# Crystals that contain lithium compared by effective electron mass, minimum direct gap and density

The table lists the effective electron mass, minimum direct gap and density of 9 crystals that contain lithium. All values were calculated with PBEsol in GPAW 26.7.0.

```
crystal      structure  electron mass (mₑ)  minimum direct gap (eV)  density (g/cm³)
LiScCo4Se8       F-43m                 0.5                     0.56             5.76
Li2Ga2Te3Se       Fmm2                 0.2                     0.31             4.66
Li6BiAs         P4/mmm                 0.4                     0.66             4.12
Li2CdSiSe4         I-4                 0.3                     2.45             4.07
BaLiP            P-62m                 0.3                     0.67             3.86
RbLi2BiI6        Fm-3m                 0.5                     2.39             3.43
Li2MgSnS4           Pc                 0.4                     2.48             2.67
K5LiSe3          P-62m                 0.3                     1.44             2.36
LiH          rock salt                 0.3                     2.73             0.82
```

For density, LiScCo4Se8 stands at the top with 5.76 g/cm³. LiH stands at the bottom with 0.82 g/cm³. Crystals with a higher density tend to have a smaller minimum direct gap. Li2CdSiSe4 and K5LiSe3 go against this trend. The density of Li2CdSiSe4 is higher (4.07 g/cm³ against 2.36 g/cm³). Yet its minimum direct gap is larger: 2.45 eV against 1.44 eV. Li6BiAs and Li2CdSiSe4 nearly match in density: 4.12 g/cm³ against 4.07 g/cm³. In minimum direct gap they do not: 0.66 eV against 2.45 eV. For the 4 crystals that contain selenium, the density averages 4.21 g/cm³. The remaining crystals average 2.98 g/cm³.